**Results for aluminium-doped crystals that contain oxygen: substitution energy and change in volume per atom**

The following table summarises substitution energy and change in volume per atom for 6 aluminium-doped crystals that contain oxygen. The values were computed in UPET 0.3.1 at the PET-MAD-S 1.6 level.

```
crystal    crystal structure                      defect  substitution energy (eV)  change in volume (%)
Ga4SnO8                 C2/m  Al-doped, cell of 26 atoms                      -2.9                 -0.94
RhO2                P4_2/mnm  Al-doped, cell of 24 atoms                      -5.0                 -1.63
SiGeO4                  Cmmm  Al-doped, cell of 48 atoms                       0.6                  1.11
YAuO2               P6_3/mmc  Al-doped, cell of 32 atoms                       3.0                 -4.40
MgZnO2                  C2/m  Al-doped, cell of 36 atoms                      -2.1                 -0.32
MgZn4CdO6               P3m1  Al-doped, cell of 36 atoms                      -3.4                 -1.07
```

For Al-doped YAuO2, a substitution energy of 3.0 eV is obtained, the highest in the table. The lowest, -5.0 eV, is obtained for Al-doped RhO2. No consistent tendency linking the substitution energy to the change in volume per atom is observed in the table.

All defects are taken as neutral. Their energies refer to exchange of atoms with the pure elements.